The table lists the band gap and ionisation energy of 9 films with (110) faces that contain sulfur, calculated with PBEsol in Quantum ESPRESSO.

```
crystal       crystal structure                    film  band gap (eV)  ionisation energy (eV)
NaLaS2(110)            I4_1/amd                   6.1 Å          1.922                   4.359
BaSrS2(110)                   –  8 Å, Ba at the surface          2.069                   3.575
Cd2SeS(110)                   –   8 Å, S at the surface          0.359                   5.253
HgS(110)            zinc blende                   8.3 Å          0.670                   5.530
Pb3SeS2(110)             I4/mmm                  11.9 Å          0.997                   4.402
LaSO(110)                  Cmce                   8.0 Å          1.914                   3.643
Pb5Se4S(110)             I4/mmm                   6.1 Å          1.166                   4.397
InAgS2(110)               I-42d                   8.2 Å          1.211                   5.840
VGaS4(110)                 Cmcm                  16.9 Å          0.615                   4.439
```

Of all entries, the band gap is largest for BaSrS2(110), at 2.069 eV, and smallest for Cd2SeS(110), at 0.359 eV. Crystals with a larger band gap tend to have a lower ionisation energy. The tendency does not hold for InAgS2(110) and VGaS4(110). Although InAgS2(110) has a larger band gap (1.211 eV, against 0.615 eV for VGaS4(110)), its ionisation energy of 5.840 eV is higher than the 4.439 eV of VGaS4(110). Separating the table into the 3 crystals that contain selenium and the rest gives mean values of band gap of 0.841 eV and 1.400 eV, respectively.